Calculations with optB88-vdW in VASP 6.6.1 gave the density of states near the Fermi level and work function of the 11 films that contain aluminium listed here. Before these calculations, the structures had been relaxed with PBE.

```
crystal           crystal structure                    film  DOS within 0.2 eV of the Fermi level (states/eV per atom)  work function (eV)
La9Al2In(111)                     –  9 Å, Al at the surface                                                       1.41                 3.3
LaMgAlAu(110)                 F-43m                   7.6 Å                                                       0.77                 3.7
TiTaAlC(11-20)                  R3m                   7.7 Å                                                       0.62                 3.9
CaYAl4Si4(11-20)                  –   8 Å, Y at the surface                                                       0.50                 4.1
Al6Co(001)                     C2/m                  12.7 Å                                                       0.45                 4.2
Al2Cu(0001)               CdI2 type                  18.7 Å                                                       0.39                 4.3
Al5Co2(100)                    C2/m                  12.6 Å                                                       0.47                 4.5
AlNi(11-20)                    R-3m                   8.2 Å                                                       0.58                 4.5
AlAg(11-20)                    R-3m                   7.4 Å                                                       0.34                 4.6
AlPt(110)                 CsCl type                  10.9 Å                                                       0.41                 5.0
AlRh(110)                 CsCl type                  10.6 Å                                                       0.37                 5.1
```

Density of states near the Fermi level and work function tended to move in opposite directions: where the density of states near the Fermi level was higher, the work function was mostly smaller. AlNi(11-20) was an exception when compared with Al6Co(001). Its density of states near the Fermi level was higher, 0.58 states/eV per atom against 0.45 states/eV per atom, and yet its work function was larger, 4.5 eV against 4.2 eV. The calculated density of states near the Fermi level was highest for La9Al2In(111) (1.41 states/eV per atom) and lowest for AlAg(11-20) (0.34 states/eV per atom).